Here we gather the calculated density of states near the Fermi level, work function and net spin moment per atom of 9 films with (11-20) faces. Every value was obtained with PBEsol using GPAW 26.7.0.

| crystal | crystal structure | film | DOS within 0.2 eV of the Fermi level (states/eV per atom) | work function (eV) | net moment per atom (μB) |
|---|---|---|---|---|---|
| FeCo(11-20) | R-3m | 5.0 Å | 1.14 | 3.501 | 2.195 |
| MnZnO2(11-20) | P-6m2 | 5.3 Å | 0.19 | 3.555 | 1.211 |
| CaMn2Sb2(11-20) | P-3m1 | 6.3 Å | 0.68 | 3.863 | 1.199 |
| TiCrSb2(11-20) | P-3m1 | 8.1 Å | 0.65 | 4.400 | 0.744 |
| AlCoNi(11-20) | P3m1 | 5.2 Å | 1.09 | 4.378 | 0.487 |
| AlCo(11-20) | WC type | 6.8 Å | 0.94 | 4.268 | 0.353 |
| Mn2Al3B10(11-20) | – | 8 Å, Mn at the surface | 0.33 | 5.581 | 0.284 |
| NiCu(11-20) | – | 7 Å, Cu at the surface | 1.05 | 4.542 | 0.202 |
| TiN(11-20) | WC type | 5.7 Å | 0.64 | 3.958 | 0.175 |

The table suggests that the net spin moment per atom runs against the work function, so that a larger work function generally goes along with a smaller net spin moment per atom. Compare TiCrSb2(11-20) with TiN(11-20): TiCrSb2(11-20) has the larger work function, 4.400 eV against 3.958 eV, while its net spin moment per atom of 0.744 μB is larger than the 0.175 μB of TiN(11-20). Although FeCo(11-20) and MnZnO2(11-20) hardly differ in work function (3.501 eV and 3.555 eV), they are clearly apart in net spin moment per atom, the values being 2.195 μB for FeCo(11-20) and 1.211 μB for MnZnO2(11-20). Mn2Al3B10(11-20) stands out with a work function of 5.581 eV, the largest in the table, while the work function of FeCo(11-20), at 3.501 eV, is the smallest.